# The volume per atom, shear modulus, Debye temperature and elastic constant C13 of crystals of four elements

The following table lists 11 crystals of four elements together with their volume per atom, shear modulus, Debye temperature and elastic constant C13, values that were obtained from SevenNet-l3i5 calculations carried out in SevenNet.

<table>
<tr><th>crystal</th><th>volume per atom (Å³)</th><th>shear modulus (GPa)</th><th>elastic Debye temperature (K)</th><th>C13 (GPa)</th></tr>
<tr><td>AlInCu2Te4 (I-4)</td><td>29.6</td><td>19.15</td><td>202</td><td>38.1</td></tr>
<tr><td>TiPbTeO2 (P4mm)</td><td>20.1</td><td>21.54</td><td>218</td><td>46.9</td></tr>
<tr><td>Lu2ScAlO6 (R-3)</td><td>11.5</td><td>79.14</td><td>477</td><td>49.0</td></tr>
<tr><td>Al3AsPN (P3m1)</td><td>17.9</td><td>27.58</td><td>381</td><td>56.4</td></tr>
<tr><td>BaSrPb2O6 (P4/mmm)</td><td>16.2</td><td>56.32</td><td>358</td><td>57.0</td></tr>
<tr><td>Mg4NbInO8 (I-4)</td><td>14.2</td><td>28.73</td><td>389</td><td>69.6</td></tr>
<tr><td>Sr2CaHf3O9 (P4/mmm)</td><td>14.1</td><td>91.51</td><td>495</td><td>76.2</td></tr>
<tr><td>MgIn2GeO6 (R3)</td><td>11.5</td><td>72.06</td><td>505</td><td>76.4</td></tr>
<tr><td>Mn3CoNiPt (P4mm)</td><td>13.2</td><td>53.85</td><td>327</td><td>108.7</td></tr>
<tr><td>LaAlPbO4 (I4mm)</td><td>13.3</td><td>46.87</td><td>347</td><td>112.7</td></tr>
<tr><td>Mn2ZnCdO4 (P4/mmm)</td><td>11.8</td><td>45.08</td><td>398</td><td>127.7</td></tr>
</table>

The volume per atom and the shear modulus tend to run in opposite directions here: a larger volume per atom usually goes together with a lower shear modulus. BaSrPb2O6 runs against this tendency: its volume per atom of 16.2 Å³ is larger than that of Mn2ZnCdO4 (11.8 Å³), yet its shear modulus, 56.32 GPa, is higher than the 45.08 GPa found for Mn2ZnCdO4. The mean volume per atom is 14.1 Å³ among the 8 crystals that contain oxygen and 20.2 Å³ among those that do not. A close match in volume per atom does not guarantee a similar shear modulus: Mg4NbInO8 and Sr2CaHf3O9, with 14.2 Å³ and 14.1 Å³, have a shear modulus of 28.73 GPa and 91.51 GPa respectively. Calculations of this kind cannot show whether all of these crystals can actually be made, and some of them exist only on paper.